# Calculated shear modulus and mean nearest-neighbour distance for crystals of three elements

The following shear modulus and mean nearest-neighbour distance values were obtained from Quantum ESPRESSO 7.5 calculations with PBEsol. The set comprised 15 crystals of three elements.

| crystal | structure | shear modulus (GPa) | mean nearest-neighbour distance (Å) |
|---|---|---|---|
| AlB3N4 | P-43m | 243.87 | 1.637 |
| Al2CO | P-4m2 | 92.28 | 1.930 |
| SrGeO3 | cubic perovskite | 127.78 | 2.057 |
| Ti3NbN4 | Pm-3m | 205.44 | 2.128 |
| AlB2As3 | I-4m2 | 75.59 | 2.164 |
| ScInN2 | C2/m | 114.51 | 2.239 |
| HfNb3C4 | Pm-3m | 213.18 | 2.242 |
| BaMg3O4 | Pm-3m | 61.99 | 2.391 |
| CsNa3F4 | Pm-3m | 17.04 | 2.620 |
| Mg3Te2Se | Imm2 | 12.74 | 2.648 |
| Li2ICl | P4/mmm | 16.81 | 2.754 |
| BaSrAl8 | Cmmm | 28.11 | 2.803 |
| YAu2Sn | Heusler | 18.50 | 2.997 |
| CsHgBr3 | cubic perovskite | 9.76 | 2.999 |
| Y2ZnHg | Heusler | 31.26 | 3.120 |

A larger mean nearest-neighbour distance mostly went together with a lower shear modulus. The trend did not hold for Y2ZnHg compared with Mg3Te2Se. Although Y2ZnHg had the larger mean nearest-neighbour distance (3.120 Å versus 2.648 Å), its shear modulus (31.26 GPa) was higher than that of Mg3Te2Se (12.74 GPa). The tendency also failed for HfNb3C4 compared with Al2CO. The mean nearest-neighbour distance was larger for HfNb3C4, at 2.242 Å against 1.930 Å for Al2CO, and yet the shear modulus of HfNb3C4, at 213.18 GPa, was higher than the 92.28 GPa of Al2CO. A pair with almost equal mean nearest-neighbour distance but distinct shear modulus was Ti3NbN4 and AlB2As3: 2.128 Å and 2.164 Å, against 205.44 GPa and 75.59 GPa. The upper end of the mean nearest-neighbour distance range was 3.120 Å, for Y2ZnHg. The lower end was 1.637 Å, for AlB3N4.